# Calculated net spin moment per atom and density of states near the Fermi level of films that contain manganese

This section records the net spin moment per atom and density of states near the Fermi level calculated for 10 films that contain manganese. All values came from PBEsol calculations carried out in FLEUR MaX-R8.1. Relaxation of the crystal structures had been carried out beforehand with PBE.

| crystal | crystal structure | film | net moment per atom (μB) | DOS within 0.2 eV of the Fermi level (states/eV per atom) |
|---|---|---|---|---|
| MnFeCo2(010) | Immm | 8.1 Å | 2.4 | 1.0 |
| MnNi(110) | CsCl type | 10.3 Å | 2.2 | 0.6 |
| MnFeNi2(100) | I-4m2 | 7.1 Å | 2.0 | 1.0 |
| MnCu(11-20) | R-3m | 9.0 Å | 1.8 | 0.9 |
| MnBi(10-10) | NiAs type | 14.9 Å | 1.8 | 0.5 |
| Nb3Mn2(110) | – | 12 Å, Mn at the surface | 1.4 | 1.2 |
| MnNi3(111) | Cu3Au type | 8.2 Å | 1.3 | 1.1 |
| TiMnSb2(11-20) | P-3m1 | 8.0 Å | 1.0 | 0.7 |
| MnZn3(111) | Cu3Au type | 8.8 Å | 0.9 | 0.6 |
| MnZn2Cu(110) | P4/mmm | 7.7 Å | 0.8 | 0.6 |

The net spin moment per atom ranged from 0.8 μB for MnZn2Cu(110) to 2.4 μB for MnFeCo2(010). The values did not reveal any clear connection between the density of states near the Fermi level and the net spin moment per atom.